### Calculated maximum gap near the Fermi level and distance to the site's neighbours for point defects in crystals that contain vanadium

Using VASP with PBEsol, the maximum gap near the Fermi level and distance to the site's neighbours were calculated for 7 point defects in crystals that contain vanadium. The table shows the results.

```
crystal   crystal structure                                                              defect  max. gap near the Fermi level (eV)  mean distance to neighbours (Å)
Sr3V2O8                R-3m                                          Ta-doped, cell of 26 atoms                               3.648                           1.8419
VF2                P4_2/mnm  O-doped, +0.5% biaxial strain in the (001) plane, cell of 24 atoms                               0.418                           1.9179
Hf2TiVO8                 Cm                                                             12.5% N                               1.704                           1.9459
VAg3O4                 C2/c                                          Mg-doped, cell of 32 atoms                               0.653                           2.0304
VCoSi                 I-4m2   Nb-doped, −1% biaxial strain in the (001) plane, cell of 24 atoms                               0.458                           2.3654
VCu3Se4               P-43m                                                            12.5% As                               0.655                           2.3660
VTl3Se4               I-43m                                                            12.5% As                               0.767                           2.3701
```

The maximum gap near the Fermi level and the distance to the site's neighbours show no clear relation in this table. Splitting the table, the 3 crystals that contain oxygen give a mean maximum gap near the Fermi level of 2.002 eV and the remaining ones 0.575 eV. Of all the crystals listed, Ta-doped Sr3V2O8 has the largest maximum gap near the Fermi level (3.648 eV) and O-doped VF2 the smallest (0.418 eV).